Here are 10 crystals with the cubic perovskite structure with their minimum optical phonon frequency, maximum zone-centre phonon frequency without LO shift and lattice parameter a. The values come from MACE-MPA-0+D3(BJ) calculations run in MACE 0.3.16.

```
crystal  min. optical phonon at Γ (cm⁻¹)  max. phonon at Γ, no LO shift (cm⁻¹)  a (Å)
LaAlO3                            139.27                                648.32  3.789
SrZrO3                            -77.78                                572.43  4.174
YAlO3                              54.46                                776.50  3.685
BaZrO3                            101.75                                497.81  4.233
KMgF3                             160.05                                463.50  4.011
CsZnCl3                            38.41                                206.89  4.995
MgTiO3                           -215.51                                642.92  3.823
TlPbI3                            -35.33                                 99.22  6.203
PbTiO3                           -154.99                                476.34  3.950
KVF3                               95.12                                481.68  4.198
```

The highest minimum optical phonon frequency belongs to KMgF3 (160.05 cm⁻¹), the lowest to MgTiO3 (-215.51 cm⁻¹). Sorting by maximum zone-centre phonon frequency without LO shift tells little about minimum optical phonon frequency. The two look unrelated in this set.

A negative number in the phonon table marks an imaginary frequency. That means the structure is not stable in this form.